## Crystals that contain sodium: bulk modulus, band gap and volume per atom

Below are 10 crystals that contain sodium with their bulk modulus, band gap and volume per atom, calculated with AM05 using VASP 6.6.1. Mean atomic masses were taken from the formulas rather than calculated.

| crystal | structure | mean atomic mass (u) | bulk modulus (GPa) | band gap (eV) | volume per atom (Å³) |
|---|---|---|---|---|---|
| Na5Li3 | Im-3m | 16.97 | 9.3 | 0.00 | 30.55 |
| NaLi7 | Im-3m | 8.95 | 12.2 | 0.00 | 22.76 |
| NaBr | P6_3/mmc | 51.45 | 14.9 | 4.10 | 32.95 |
| NaBr | NiAs type | 51.45 | 18.0 | 3.59 | 27.70 |
| NaHO | P2_1/m | 13.33 | 22.6 | 3.00 | 10.88 |
| NaHO | Cmcm | 13.33 | 22.6 | 3.00 | 10.88 |
| NaLiSe | half-Heusler | 36.30 | 27.6 | 2.57 | 22.54 |
| NaLi2AgSe2 | P-4m2 | 50.45 | 37.0 | 1.26 | 20.87 |
| NaCu2 | cubic Laves | 50.03 | 66.8 | 0.00 | 15.18 |
| NaPt2 | cubic Laves | 137.72 | 140.2 | 0.00 | 17.38 |

In this set, the bulk modulus and the band gap seem to vary independently of each other. As a rule, AM05 underestimates band gaps relative to measurement.